Films that contain indium: work function and density of states near the Fermi level

Listed below are 11 films that contain indium with their work function and density of states near the Fermi level. These are calculated values, obtained with HSE06 in the unnamed code. The calculations used crystal structures that had previously been relaxed with r2SCAN.

```
crystal	crystal structure	film	work function (eV)	DOS within 0.2 eV of the Fermi level (states/eV per atom)
La2GaIn(110)	P4/mmm	10.7 Å	2.92	0.6
La4InTe3(100)	I4/mmm	16.0 Å	3.08	0.3
V2In(100)	I4/mmm	7.9 Å	3.44	0.6
In2Ag(100)	I4/mcm	10.2 Å	3.85	0.4
Ti2In5(100)	P4/mbm	5.0 Å	3.94	1.0
Sc6In2O(111)	Fm-3m	5.1 Å	4.09	1.0
Ti3In3Ir2(10-10)	P-62m	19.0 Å	4.18	0.3
InNi3(0001)	P6_3/mmc	6.2 Å	4.47	0.2
Nb8In(110)	I4/mmm	20.8 Å	4.54	0.8
InAs(110)	rock salt	12.0 Å	4.80	0.4
InPt3(311)	Cu3Au type	6.0 Å	4.89	0.5
```

The work function does not follow the density of states near the Fermi level in any clear way here. At 4.89 eV, the work function of InPt3(311) is the largest in the table. That of La2GaIn(110), at 2.92 eV, is the smallest.